# Calculated mean nearest-neighbour distance and formation energy of crystals of two elements

The table below lists the mean nearest-neighbour distance and formation energy of 12 crystals of two elements, calculated with PBEsol in Quantum ESPRESSO 7.5. The mean atomic mass requires no calculation of the crystal, as it is fixed by the chemical formula.

| crystal | mean nearest-neighbour distance (Å) | mean atomic mass (u) | formation energy (eV/atom) |
|---|---|---|---|
| Co4B3 (C2/c) | 1.9467 | 38.31 | -0.31 |
| CrN (NiAs type) | 1.9982 | 33.00 | -0.74 |
| Sn3N4 (P6_3/m) | 2.0296 | 58.88 | 0.21 |
| MoN (rock salt) | 2.1447 | 54.98 | -0.25 |
| Mo3O (P-31c) | 2.1525 | 75.96 | -0.32 |
| Zr3C (P6_322) | 2.2816 | 71.42 | -0.41 |
| Ni3Ge2 (P-6m2) | 2.3365 | 64.27 | -0.31 |
| TiRu (Imma) | 2.5911 | 74.47 | -0.52 |
| HgS (P3_121) | 2.6498 | 116.33 | -0.07 |
| PtIr3 (Pmmn) | 2.6873 | 192.94 | 0.05 |
| TiPd (Pmma) | 2.7052 | 77.14 | -0.57 |
| RuMo (WC type) | 2.7113 | 98.51 | 0.06 |

There is a general tendency for the mean atomic mass to be higher in crystals with a larger mean nearest-neighbour distance. Not every pair follows the trend, however. Ni3Ge2 has a larger mean nearest-neighbour distance than Mo3O, with 2.3365 Å compared with 2.1525 Å, but its mean atomic mass of 64.27 u is lower than the 75.96 u of Mo3O. Another exception is found for TiPd and HgS. Although TiPd has the larger mean nearest-neighbour distance, at 2.7052 Å against 2.6498 Å, its mean atomic mass of 77.14 u is lower than the 116.33 u obtained for HgS. The mean nearest-neighbour distance ranges from 1.9467 Å for Co4B3 to 2.7113 Å for RuMo.